Crystals of space group P-4m2 that contain oxygen and their lattice parameter a and band gap

We report the lattice parameter a and band gap of 6 crystals of space group P-4m2 that contain oxygen. The values were obtained from RPBE calculations in SIESTA 5.4.2. The column for mean atomic mass is derived from the formula, not from the calculations.

```
crystal  mean atomic mass (u)   a (Å)  band gap (eV)
Ti3VO8                   26.9  3.8068           0.00
HfSnO4                   60.2  3.6386           1.47
ZrHfO4                   55.6  3.6359           4.19
HfNbO4                   55.9  3.6075           0.00
HfVO4                    48.9  3.5018           0.00
TaAlO4                   45.3  3.4308           2.92
```

Of all crystals listed, Ti3VO8 has the largest lattice parameter a (3.8068 Å), while TaAlO4 has the smallest lattice parameter a (3.4308 Å). The data give no clear sign that the band gap depends on the lattice parameter a. The lattice parameter a is almost equal for HfSnO4 (3.6386 Å) and ZrHfO4 (3.6359 Å), whereas the band gap is 1.47 eV and 4.19 eV, respectively.